**Phosphorus-doped crystals: maximum gap near the Fermi level and substitution energy**

This section reports calculated maximum gap near the Fermi level and substitution energy for 8 phosphorus-doped crystals. All values come from r2SCAN calculations carried out in VASP.

| crystal | crystal structure | defect | max. gap near the Fermi level (eV) | substitution energy (eV) |
|---|---|---|---|---|
| MgZnSe2 | P3m1 | P-doped, cell of 36 atoms | 2.169 | 2.6 |
| Cd2SeS | P-4m2 | P-doped, cell of 32 atoms | 1.121 | 2.4 |
| Mg2ZnCdO4 | P3m1 | P-doped, cell of 32 atoms | 1.012 | 4.2 |
| Ba2I2O | Ibam | P-doped, cell of 50 atoms | 1.001 | 5.9 |
| GaTlTeSe | Ama2 | P-doped, cell of 32 atoms | 0.730 | 2.1 |
| Pb3SeS2 | I4/mmm | P-doped, cell of 30 atoms | 0.589 | 2.0 |
| Ga4SnSb2Te | I-42m | P-doped, cell of 32 atoms | 0.453 | 0.4 |
| InGaZnO4 | R3m | P-doped, cell of 28 atoms | 0.446 | 6.9 |

- Within this set, knowing the maximum gap near the Fermi level of a crystal says little about its substitution energy.
- Splitting the table, the 3 entries that contain oxygen average 5.7 eV in substitution energy, compared with 1.9 eV for the others.
- A near match in maximum gap near the Fermi level, 0.453 eV for P-doped Ga4SnSb2Te and 0.446 eV for P-doped InGaZnO4, does not carry over to the substitution energy, which is 0.4 eV and 6.9 eV respectively.
- Of the crystals listed, P-doped InGaZnO4 has the highest substitution energy, at 6.9 eV, and P-doped Ga4SnSb2Te the lowest substitution energy, at 0.4 eV.

Defect energies are given for neutral defects, with atoms exchanged with the pure elements.